Calculated elastic constant C13, density, minimum optical phonon frequency and Young's modulus of crystals that contain carbon

In this example we consider 14 crystals that contain carbon. For each of them the elastic constant C13, density, minimum optical phonon frequency and Young's modulus were calculated at the PET-OMAD-S level using UPET, and the results are collected in the following table.

```
crystal	C13 (GPa)	density (g/cm³)	min. optical phonon at Γ (cm⁻¹)	Young's modulus (GPa)
CdCN2 (I-42d)	64	3.822	31	30.84
Al4TeSeC2 (R3m)	34	3.950	24	94.09
SiSn2C5 (R3m)	69	5.530	67	122.25
Si3Ge3SnC (P3m1)	40	4.549	58	126.62
Ge4PbC3 (P3m1)	46	6.873	61	141.89
Zr2Nb4C3 (P-3m1)	92	7.414	37	151.99
Si3GeC2 (I-4m2)	119	3.794	145	198.05
TiMoC (I-4m2)	124	6.867	152	212.46
Ti6AlInC2 (P4/mmm)	72	5.191	130	215.35
Ti2Mo2CN (I-4m2)	136	7.051	133	230.20
TaVWC2 (R3m)	195	12.962	79	325.62
HfTaNb2C4 (I-4m2)	117	10.936	135	385.26
Hf2TiC3 (P-3m1)	127	10.631	116	404.28
HfTa4C5 (R-3m)	210	14.319	78	420.00
```

There is a general tendency for the elastic constant C13 to be higher where the Young's modulus is higher. The trend does not hold for Si3Ge3SnC and CdCN2. Although the Young's modulus of Si3Ge3SnC is higher (126.62 GPa compared with 30.84 GPa), its elastic constant C13 of 40 GPa is lower than the 64 GPa of CdCN2. Ge4PbC3 and SiSn2C5 likewise do not follow the pattern. Of the two, Ge4PbC3 has the higher Young's modulus (141.89 GPa, compared with 122.25 GPa for SiSn2C5). Its elastic constant C13, however, is lower, with 46 GPa for Ge4PbC3 and 69 GPa for SiSn2C5.